This table gives the maximum atomic spin moment and maximum gap near the Fermi level of 6 point defects in crystals that contain gallium. Every value was computed with TASK using GPAW. All crystal structures had been relaxed with PBEsol before these calculations.

| crystal | crystal structure | defect | max. spin moment of an atom (μB) | max. gap near the Fermi level (eV) |
|---|---|---|---|---|
| Ga3As2P | P3m1 | P-on-Ga antisite (site 3 of 6), cell of 36 atoms | 0.000 | 0.760 |
| YGa3N4 | P-43m | Cd-doped, cell of 32 atoms | 0.082 | 2.136 |
| GaP | zinc blende | H interstitial, cell of 33 atoms | 0.169 | 1.487 |
| Ga4As3P | P-43m | H interstitial, cell of 33 atoms | 0.179 | 1.205 |
| Al5GaN6 | P31m | 16.7% C | 0.223 | 4.574 |
| ScAl2GaO6 | R3 | Sn-doped, cell of 40 atoms | 0.355 | 3.650 |

As a rule, though not always, the entries with a larger maximum atomic spin moment also show a larger maximum gap near the Fermi level. The H interstitial in Ga4As3P and Cd-doped YGa3N4 run against this tendency: the H interstitial in Ga4As3P has the larger maximum atomic spin moment of the two (0.179 μB against 0.082 μB), yet its maximum gap near the Fermi level is smaller (1.205 eV against 2.136 eV). Splitting the table, the 3 crystals that contain phosphorus average 0.116 μB in maximum atomic spin moment, while the others average 0.220 μB. Values of maximum atomic spin moment range from 0.000 μB for the P-on-Ga antisite in Ga3As2P up to 0.355 μB for Sn-doped ScAl2GaO6.